Listed are 7 crystals of space group P-1 together with their volume per atom, minimum optical phonon frequency and maximum zone-centre phonon frequency without LO shift. The numbers come from calculations with HSE06+D3(BJ), run in the unnamed code.

| crystal | volume per atom (Å³) | min. optical phonon at Γ (cm⁻¹) | max. phonon at Γ, no LO shift (cm⁻¹) |
|---|---|---|---|
| H5C5N3O | 9.6 | 56 | 3638 |
| H10C15O2 | 9.4 | 36 | 3258 |
| SnAs2H22C16Br6F2 | 13.5 | 23 | 3236 |
| H5C9Cl | 10.4 | 24 | 3236 |
| C8NCl4 | 16.1 | 28 | 2333 |
| C4S3F4 | 16.5 | 29 | 1581 |
| C4S3Br4 | 22.6 | 24 | 1464 |

The largest volume per atom in the table belongs to C4S3Br4, at 22.6 Å³. At the other end, H10C15O2 has the smallest volume per atom, at 9.4 Å³. Crystals with a higher maximum zone-centre phonon frequency without LO shift tend to have a smaller volume per atom, though the trend has exceptions. H5C5N3O runs against this trend. Its maximum zone-centre phonon frequency without LO shift is higher than that of H10C15O2 (3638 cm⁻¹ against 3258 cm⁻¹), yet its volume per atom is larger (9.6 Å³ against 9.4 Å³). A mean volume per atom of 10.7 Å³ is found for the 4 crystals that contain hydrogen, against 18.4 Å³ for the remaining ones.